# Calculated band gap, electron affinity and ionisation energy of films with (110) faces

The following table gives the band gap, electron affinity and ionisation energy of 8 films with (110) faces, as calculated with LDA in PySCF. Before these calculations, the structures were relaxed with r2SCAN.

```
crystal       crystal structure    film  band gap (eV)  electron affinity (eV)  ionisation energy (eV)
CdSe(110)           zinc blende  11.0 Å           1.10                    4.73                    5.84
TlI(110)              CsCl type   8.9 Å           1.43                    4.14                    5.57
GeO2(110)                 I-42d   5.4 Å           2.33                    5.77                    8.10
HgSe(110)           zinc blende   8.7 Å           0.60                    4.84                    5.43
SrH2(110)              fluorite   8.3 Å           1.30                    2.28                    3.59
Cd3SeS2(110)             Cmc2_1  18.8 Å           1.11                    4.88                    5.99
Pb7SeS6(110)               C2/m   8.3 Å           1.07                    3.94                    5.01
HfSnS4(110)                Imma   7.7 Å           0.77                    5.66                    6.42
```

The band gap was largest for GeO2(110), at 2.33 eV, and smallest for HgSe(110), at 0.60 eV. Within this set of crystals, the band gap and the ionisation energy showed no clear connection. The 4 crystals that contain selenium had a mean band gap of 0.97 eV, against 1.46 eV for the others.